**Minimum direct gap, ionisation energy and electron affinity for a set of films that contain sulfur**

The table below lists the minimum direct gap, ionisation energy and electron affinity of 7 films that contain sulfur, as calculated with WC in Quantum ESPRESSO. The crystal structures had been relaxed with r2SCAN before these calculations.

| crystal | crystal structure | film | minimum direct gap (eV) | ionisation energy (eV) | electron affinity (eV) |
|---|---|---|---|---|---|
| PtS(101) | P4_2/mmc | 9.0 Å | 0.58 | 5.46 | 5.16 |
| CdPb2S3(100) | Immm | 8.0 Å | 1.70 | 4.68 | 3.40 |
| Pb2SeS(100) | Pmn2_1 | 8.6 Å | 1.19 | 4.55 | 3.44 |
| ZnS(10-10) | P6_3mc | 10.9 Å | 0.94 | 5.12 | 4.19 |
| Cd2HgTe2S(010) | Imm2 | 4.5 Å | 1.42 | 5.25 | 3.82 |
| GaInS3(110) | C2/m | 11.0 Å | 0.21 | 5.53 | 5.33 |
| SnPb4TeS4(11-20) | R3m | 4.2 Å | 1.38 | 4.58 | 3.23 |

CdPb2S3(100) is found to have the largest minimum direct gap in the table (1.70 eV), while GaInS3(110) has the smallest (0.21 eV). A larger minimum direct gap tends to go with a smaller electron affinity in this table. CdPb2S3(100) and SnPb4TeS4(11-20) run against this tendency. Although CdPb2S3(100) has the larger minimum direct gap (1.70 eV, compared with 1.38 eV for SnPb4TeS4(11-20)), its electron affinity of 3.40 eV is larger than the 3.23 eV of SnPb4TeS4(11-20). Averaged over the 3 crystals that contain lead, the minimum direct gap is 1.42 eV, and averaged over the others, 0.79 eV.